The minimum direct gap, electron affinity and ionisation energy of films with (100) faces

For 17 films with (100) faces, the table gives the minimum direct gap, electron affinity and ionisation energy as calculated with HSE06@PBE in GPAW. Before these calculations, the structures were relaxed with PBE.

| crystal | crystal structure | film | minimum direct gap (eV) | electron affinity (eV) | ionisation energy (eV) |
|---|---|---|---|---|---|
| SiO2(100) | rutile | 10.6 Å | 6.545 | 3.4 | 9.98 |
| ZrGeO4(100) | Cmmm | 6.6 Å | 3.238 | 5.9 | 9.19 |
| ZrO2(100) | Pca2_1 | 5.3 Å | 5.632 | 2.9 | 8.51 |
| HfO2(100) | Pca2_1 | 5.3 Å | 5.891 | 2.6 | 8.51 |
| Al2O3(100) | – | 12 Å, Al at the surface | 6.191 | 2.2 | 8.29 |
| CsClO3(100) | Pmn2_1 | 6.6 Å | 6.735 | 0.9 | 7.44 |
| MgH2(100) | rutile | 6.8 Å | 4.604 | 2.4 | 6.70 |
| Zn2CdSeS2(100) | Imm2 | 4.0 Å | 3.294 | 3.3 | 6.56 |
| Li3PS4(100) | I-42m | 11.2 Å | 3.314 | 3.2 | 6.52 |
| LaLuS3(100) | P2_1/m | 6.9 Å | 3.442 | 2.7 | 6.05 |
| Al4GaAs2P3(100) | Imm2 | 5.9 Å | 1.247 | 4.9 | 5.92 |
| Al6Sb2AsP3(100) | C2 | 6.1 Å | 1.151 | 4.7 | 5.73 |
| Al2GaAs3(100) | I-4m2 | 8.1 Å | 2.196 | 3.8 | 5.63 |
| Te5Se(100) | C2 | 17.5 Å | 1.008 | 4.6 | 5.28 |
| AlGa2SbAs2(100) | I-4m2 | 8.4 Å | 1.395 | 3.7 | 5.11 |
| As2Te3(100) | C2/m | 13.9 Å | 0.964 | 4.2 | 5.06 |
| KMgSb(100) | P4/nmm | 19.4 Å | 1.589 | 2.4 | 3.99 |

In the table, the largest minimum direct gap belongs to CsClO3(100) (6.735 eV) and the smallest minimum direct gap to As2Te3(100) (0.964 eV). As a tendency, crystals whose ionisation energy is higher also have a larger minimum direct gap. An exception is ZrGeO4(100): its ionisation energy is higher than that of CsClO3(100) (9.19 eV against 7.44 eV), yet its minimum direct gap is smaller (3.238 eV against 6.735 eV). Also contrary to the tendency, Al6Sb2AsP3(100) has a higher ionisation energy than KMgSb(100), 5.73 eV compared with 3.99 eV, while its minimum direct gap, at 1.151 eV, is smaller than the 1.589 eV found for KMgSb(100). Among the crystals, 6 contain oxygen. Their mean minimum direct gap is 5.705 eV, that of the others 2.200 eV.